This entry covers 10 crystals that contain zirconium. Their density, formation energy and mean nearest-neighbour distance come from LDA calculations run in CP2K 2026.2. The mean atomic mass in the table is not a calculated result. It follows directly from the formula.

```
crystal	structure	mean atomic mass (u)	density (g/cm³)	formation energy (eV/atom)	mean nearest-neighbour distance (Å)
ZrCdCu2Te4	Aem2	105.1	6.043	-0.23	2.582
Zr5AlSn3	P6_3/mcm	93.2	7.598	-0.68	2.831
ZrSn3Se8	R-3m	89.9	5.896	-0.52	2.681
Zr2PbO3	P-6m2	72.9	8.713	-2.44	2.304
Zr4SeC2S	P-6m2	62.5	6.844	-1.48	2.395
Zr4N3	R3m	58.1	7.297	-1.94	2.240
ZrO2	CdI2 type	41.1	5.066	-3.51	2.091
ZrTiC2	R-3m	40.8	6.129	-0.88	2.203
MgZrO3	P4mm	32.7	4.037	-3.03	2.007
ZrB12	Fm-3m	17.0	3.772	-0.23	1.745
```

Looking at the mean nearest-neighbour distance, ZrB12 is at the low end of the table with 1.745 Å and Zr5AlSn3 at the high end with 2.831 Å. In general, where the mean nearest-neighbour distance is larger, the mean atomic mass is higher too, with some exceptions. Zr5AlSn3 and ZrCdCu2Te4 go against this: Zr5AlSn3 has a mean nearest-neighbour distance of 2.831 Å and ZrCdCu2Te4 one of 2.582 Å, but the mean atomic mass is 93.2 u for Zr5AlSn3 and 105.1 u for ZrCdCu2Te4, so that of Zr5AlSn3 is lower.